# Computed formation energy and elastic constant C44 for crystals that contain scandium

The table below lists the formation energy and elastic constant C44 of 12 crystals that contain scandium, calculated with r2SCAN in VASP.

| crystal | formation energy (eV/atom) | C44 (GPa) |
|---|---|---|
| ScCd (CsCl type) | -0.3445 | 63 |
| ScAgO2 (R-3m) | -2.5304 | 11 |
| ScAlGaN3 (P3m1) | -1.2383 | 128 |
| Sc2InN3 (P-3m1) | -1.4369 | 107 |
| Y3ScP4 (Pm-3m) | -1.8051 | 52 |
| ScB2 (P6/mmm) | -0.9008 | 188 |
| YSc2InN4 (R-3m) | -1.5585 | 109 |
| Sc4AlN5 (I4/m) | -1.9833 | 185 |
| Sc3GaH12 (R-3m) | -0.1120 | 8 |
| ScInN2 (R-3m) | -1.0555 | 92 |
| Sc2AlInN4 (P-4m2) | -1.3032 | 72 |
| YSc4N5 (I4/m) | -2.1344 | 161 |

Knowing the elastic constant C44 of a crystal in this table gives little indication of its formation energy. Values of the elastic constant C44 extend from 188 GPa in the case of ScB2 to 8 GPa in the case of Sc3GaH12. From calculations alone, it cannot be told whether all of these crystals can be made, and a number of them exist only on paper.